We calculated the formation energy and minimum direct gap for 12 crystals of space group I-4m2, using WC in GPAW 26.7.0, and collected the results in the table that follows. Unlike the other columns, the mean atomic mass follows from the formula alone.

```
crystal     mean atomic mass (u)  formation energy (eV/atom)  minimum direct gap (eV)
ScTaO4                      48.3                      -3.234                     2.96
LuTaO4                      70.0                      -3.211                     2.89
Mg2HgTe2Se                  97.2                      -0.714                     0.78
Al3P2N                      26.2                      -0.668                     0.82
Al3AsP2                     36.3                      -0.551                     1.75
Al3SbP2                     44.1                      -0.395                     1.15
Zn2HgTe2Se                 110.9                      -0.368                     0.20
Al3Sb2P                     59.2                      -0.240                     0.81
Al3Sb2As                    66.6                      -0.222                     0.90
In3AsP2                     80.2                      -0.209                     0.21
AlB2AsP2                    30.9                      -0.182                     0.58
AlIn2Sb2P                   88.5                      -0.121                     0.22
```

On the whole, the higher the formation energy, the smaller the minimum direct gap, as a rule rather than without fail. An exception is Al3SbP2: its formation energy is higher than that of Mg2HgTe2Se (-0.395 eV/atom against -0.714 eV/atom), yet its minimum direct gap is larger (1.15 eV against 0.78 eV). Another exception shows up when you put AlB2AsP2 next to Zn2HgTe2Se. The formation energy of AlB2AsP2 is higher, -0.182 eV/atom to -0.368 eV/atom, while its minimum direct gap is larger, 0.58 eV to 0.20 eV.